The mean nearest-neighbour distance and band gap of crystals of space group F-43m

For 11 crystals of space group F-43m, the mean nearest-neighbour distance and band gap come from calculations with HSE06 in VASP. The table collects them.

```
crystal   mean nearest-neighbour distance (Å)  band gap (eV)
LiYbRhSb                               2.8428            0.0
Li2AlPd                                2.6285            0.0
Mn2AlCo                                2.5800            0.0
LiYRhSb                                2.8527            1.1
SiSn6O8                                1.9371            2.2
SiPb6O8                                1.9950            3.2
SiGe6O8                                1.8190            3.5
SnSiO4                                 1.6556            5.0
ZrSiO4                                 1.6737            6.4
Li6PIO5                                1.8701            6.9
Li6PBrO5                               1.8546            7.1
```

In general, a larger mean nearest-neighbour distance goes with a smaller band gap. Li6PBrO5 and SnSiO4 go against this. Li6PBrO5 has a larger mean nearest-neighbour distance (1.8546 Å against 1.6556 Å), yet its band gap is larger (7.1 eV against 5.0 eV).

LiYRhSb and Li2AlPd also break the trend. LiYRhSb has the larger mean nearest-neighbour distance (2.8527 Å against 2.6285 Å), but its band gap is larger (1.1 eV against 0.0 eV). With almost equal mean nearest-neighbour distances (1.8190 Å and 1.8546 Å), SiGe6O8 and Li6PBrO5 still differ clearly in band gap: 3.5 eV against 7.1 eV.